A table of mean nearest-neighbour distance, formation energy and band gap for crystals of space group P-3m1 that contain oxygen

Here we present mean nearest-neighbour distance, formation energy and band gap for 10 crystals of space group P-3m1 that contain oxygen, all calculated with PBEsol in GPAW.

| crystal | mean nearest-neighbour distance (Å) | formation energy (eV/atom) | band gap (eV) |
|---|---|---|---|
| BaZrP2O8 | 1.701 | -2.87 | 3.969 |
| Mg5ZnO6 | 2.109 | -2.53 | 3.438 |
| Ba3SrRu2O9 | 2.141 | -2.09 | 0.000 |
| Hf2N2O | 2.155 | -2.14 | 1.751 |
| Ce2TiO6 | 2.160 | -3.22 | 1.111 |
| ZrHf2O6 | 2.184 | -3.51 | 3.517 |
| Nb4BCO2 | 2.202 | -1.25 | 0.000 |
| BaSr2Hf3O9 | 2.227 | -3.38 | 3.597 |
| Ce2SnO6 | 2.248 | -2.79 | 1.570 |
| Y2SO2 | 2.364 | -3.31 | 2.882 |

As a general tendency, the formation energy is lower in crystals whose band gap is larger. Mg5ZnO6 and Ce2TiO6 go against this trend: Mg5ZnO6 has the larger band gap of the two (3.438 eV against 1.111 eV), yet its formation energy is higher (-2.53 eV/atom against -3.22 eV/atom).